### Calculated values: Fermi velocity, density of states near the Fermi level, net spin moment per atom and degree of spin polarisation near the Fermi level of crystals that contain cobalt

Each of the 7 crystals that contain cobalt below is given with its Fermi velocity, density of states near the Fermi level, net spin moment per atom and degree of spin polarisation near the Fermi level. These were calculated with LDA in FLEUR. Before these calculations, all crystal structures had been relaxed with PBE.

```json
[
  {"crystal": "Co2Rh", "structure": "CdI2 type", "mean Fermi velocity (×10⁵ m/s)": 2.87, "DOS within 0.2 eV of the Fermi level (states/eV per atom)": 1.450, "net moment per atom (μB)": 1.3, "degree of spin polarisation (%)": 23.7},
  {"crystal": "Co2AgSn", "structure": "F-43m", "mean Fermi velocity (×10⁵ m/s)": 2.00, "DOS within 0.2 eV of the Fermi level (states/eV per atom)": 1.548, "net moment per atom (μB)": 0.7, "degree of spin polarisation (%)": 72.3},
  {"crystal": "Co2AgRu", "structure": "P3m1", "mean Fermi velocity (×10⁵ m/s)": 3.05, "DOS within 0.2 eV of the Fermi level (states/eV per atom)": 0.997, "net moment per atom (μB)": 0.7, "degree of spin polarisation (%)": 4.3},
  {"crystal": "Co2SiGe", "structure": "P4/mmm", "mean Fermi velocity (×10⁵ m/s)": 2.73, "DOS within 0.2 eV of the Fermi level (states/eV per atom)": 0.981, "net moment per atom (μB)": 0.2, "degree of spin polarisation (%)": 45.7},
  {"crystal": "Co2AgIr", "structure": "P3m1", "mean Fermi velocity (×10⁵ m/s)": 3.19, "DOS within 0.2 eV of the Fermi level (states/eV per atom)": 0.916, "net moment per atom (μB)": 0.9, "degree of spin polarisation (%)": 8.5},
  {"crystal": "Co2NiRh", "structure": "P3m1", "mean Fermi velocity (×10⁵ m/s)": 2.57, "DOS within 0.2 eV of the Fermi level (states/eV per atom)": 1.305, "net moment per atom (μB)": 1.1, "degree of spin polarisation (%)": 26.8},
  {"crystal": "Co2Si", "structure": "antifluorite", "mean Fermi velocity (×10⁵ m/s)": 2.94, "DOS within 0.2 eV of the Fermi level (states/eV per atom)": 1.455, "net moment per atom (μB)": 0.1, "degree of spin polarisation (%)": 29.2}
]
```

At 3.19 ×10⁵ m/s, the Fermi velocity of Co2AgIr is the highest here. The Fermi velocity of Co2AgSn, 2.00 ×10⁵ m/s, is the lowest. In general, the higher the Fermi velocity, the lower the degree of spin polarisation near the Fermi level. Compare Co2SiGe and Co2NiRh. The Fermi velocity is higher for Co2SiGe (2.73 ×10⁵ m/s) than for Co2NiRh (2.57 ×10⁵ m/s). The degree of spin polarisation near the Fermi level is higher for Co2SiGe (45.7 %) than for Co2NiRh (26.8 %).